## Computed outward shift of the neighbours, maximum shift of a host atom and defect formation energy of point defects in crystals that contain gallium

The following table covers 10 point defects in crystals that contain gallium. It shows their calculated outward shift of the neighbours, maximum shift of a host atom and defect formation energy, obtained with MACE-MPA-0 in MACE 0.3.16.

| crystal | crystal structure | defect | mean outward shift of neighbours (Å) | max. shift of a host atom (Å) | defect formation energy (eV) |
|---|---|---|---|---|---|
| ZnGa2O4 | spinel | Ga vacancy, cell of 27 atoms | 0.18 | 0.22 | 8.9 |
| GaB4P5 | Cm | Ga-on-P antisite (site 1 of 5), cell of 30 atoms | 0.12 | 0.13 | 1.6 |
| Ga2NiS4 | – | Ni vacancy, sheet, cell of 27 atoms | 0.05 | 0.07 | 1.1 |
| Al3GaO6 | R3 | Ga-on-Al antisite (site 2 of 3), cell of 40 atoms | 0.05 | 0.07 | 3.0 |
| Li3Al2GaO6 | C2/m | O vacancy (site 2 of 2), cell of 47 atoms | 0.04 | 0.33 | 6.6 |
| Ga2InSbAs2 | P3m1 | Ga-on-As antisite (next to 3 Ga and 1 In), cell of 24 atoms | -0.05 | 0.10 | 0.9 |
| GaAlSb2 | C2/m | Ga-on-Sb antisite, cell of 32 atoms | -0.12 | 0.43 | 0.0 |
| Al2Ga2InAs5 | R3m | Al vacancy (site 1 of 2), cell of 29 atoms | -0.19 | 0.31 | 3.2 |
| Ga3In2Sb2P3 | R3m | P-on-Sb antisite (next to 3 Ga and 1 In), cell of 30 atoms | -0.23 | 0.44 | -0.6 |
| GaIn2Se4 | – | Se vacancy (next to 1 Ga), sheet, cell of 27 atoms | -0.50 | 1.34 | 0.9 |

It helps to look at a subset. Among the crystals, 4 contain indium. Their mean maximum shift of a host atom is 0.55 Å, against 0.21 Å for the remaining ones. On the whole, a larger maximum shift of a host atom goes with a smaller outward shift of the neighbours in this table. A few crystals may not follow this. The Ga vacancy in ZnGa2O4 and the Ni vacancy in Ga2NiS4 go against this tendency. The Ga vacancy in ZnGa2O4 has the larger maximum shift of a host atom of the two (0.22 Å and 0.07 Å), but its outward shift of the neighbours of 0.18 Å is larger than that of the Ni vacancy in Ga2NiS4, which is 0.05 Å.